Consider 10 films with (100) faces. For each of them, electron affinity, ionisation energy and band gap were calculated with PBE+D3, using CP2K 2026.2, and the results are collected in the table. All geometries come from an earlier relaxation with PBE.

```
crystal           crystal structure    film  electron affinity (eV)  ionisation energy (eV)  band gap (eV)
Al2Ga2InSb5(100)               Imm2   8.9 Å                    3.85                   4.626          0.779
GaIn2Sb3(100)                 I-4m2   4.6 Å                    3.95                   4.715          0.761
GaIn4As3P2(100)                Imm2   6.4 Å                    4.54                   4.998          0.457
CaH2(100)                      Pnma   8.9 Å                    2.43                   5.679          3.244
MgZnO2(100)                  Pmn2_1   5.0 Å                    3.60                   5.761          2.166
CsLiBr2(100)                 P4/nmm  10.5 Å                    1.85                   6.026          4.181
Si2CN4(100)                    Aea2   5.5 Å                    3.01                   6.600          3.594
SnO2(100)                      I4/m   5.4 Å                    7.04                   7.236          0.199
GeO2(100)                      Pbcn   8.8 Å                    6.71                   8.325          1.618
SnCO4(100)                      I-4   9.7 Å                    6.44                   8.439          2.001
```

The electron affinity ranges from 1.85 eV for CsLiBr2(100) up to 7.04 eV for SnO2(100). Next, set band gap against electron affinity. On the whole, the crystals with a larger band gap are those with a smaller electron affinity. Compare GeO2(100) with GaIn2Sb3(100). With 1.618 eV against 0.761 eV, GeO2(100) has the larger band gap, and still its electron affinity is larger: 6.71 eV against 3.95 eV. We find a further exception in SnCO4(100) and Al2Ga2InSb5(100). Although SnCO4(100) has the larger band gap of the two, 2.001 eV compared with 0.779 eV, its electron affinity (6.44 eV) is larger than that of Al2Ga2InSb5(100) (3.85 eV).